## Crystals of three elements with their calculated minimum direct gaps

Below are 13 crystals of three elements with their minimum direct gaps. The values come from LDA (VWN) calculations run in FLEUR MaX-R8.1. Relaxation of the structures was done earlier, using PBEsol. The mean atomic mass is given for reference. It is derived from the formula, not computed.

```
crystal	structure	mean atomic mass (u)	minimum direct gap (eV)
ScAl2N3	I-4m2	23	2.374
Mg2ZnO3	I4/mmm	27	3.347
HfSi5N8	R-3m	31	1.694
SrCaO2	P4/mmm	40	3.172
MgRh2O4	spinel	42	1.006
TaAlO4	P-4m2	45	3.000
CaCdO2	P4/mmm	46	1.188
ScInN2	P3m1	47	1.467
ZrHfS4	P2_1/m	66	0.926
TaAgO3	R-3c	67	1.820
Cs2PdCl4	P4/mmm	73	1.678
NaPbI3	cubic perovskite	122	1.116
Pb2SeS	R-3m	131	0.152
```

Among these crystals, Mg2ZnO3 has the largest minimum direct gap (3.347 eV) and Pb2SeS the smallest minimum direct gap (0.152 eV). Crystals with a larger minimum direct gap tend to have a lower mean atomic mass. Compare TaAgO3 with MgRh2O4. With 1.820 eV against 1.006 eV, TaAgO3 has the larger minimum direct gap. Its mean atomic mass, however, is higher, at 67 u against 42 u. The mean minimum direct gap is 2.256 eV for the 6 crystals that contain oxygen and 1.344 eV for all others.